### Calculated elastic constant C44, Fermi velocity and elastic constant C11 across crystals with the bcc structure

Using VASP with r2SCAN, we calculated the elastic constant C44, Fermi velocity and elastic constant C11 of 6 crystals with the bcc structure, and the results are collected in the table.

| crystal | C44 (GPa) | mean Fermi velocity (×10⁵ m/s) | C11 (GPa) |
|---|---|---|---|
| Mg | 35.96 | 11.5 | 39 |
| Co | 156.27 | 4.9 | 282 |
| Cu | 112.70 | 11.4 | 157 |
| Tl | 9.31 | 12.6 | 36 |
| Sb | 28.13 | 14.8 | 98 |
| As | 27.54 | 15.2 | 140 |

Sorting by elastic constant C44 shows a tendency: the higher the elastic constant C44, the lower the Fermi velocity, with some departures. For Sb (elastic constant C44 28.13 GPa, Fermi velocity 14.8 ×10⁵ m/s) and Tl (elastic constant C44 9.31 GPa, Fermi velocity 12.6 ×10⁵ m/s), the tendency fails: the higher elastic constant C44 belongs to Sb, yet its Fermi velocity is higher. At 15.2 ×10⁵ m/s, the Fermi velocity of As is the highest listed. Co sits at the other end with 4.9 ×10⁵ m/s.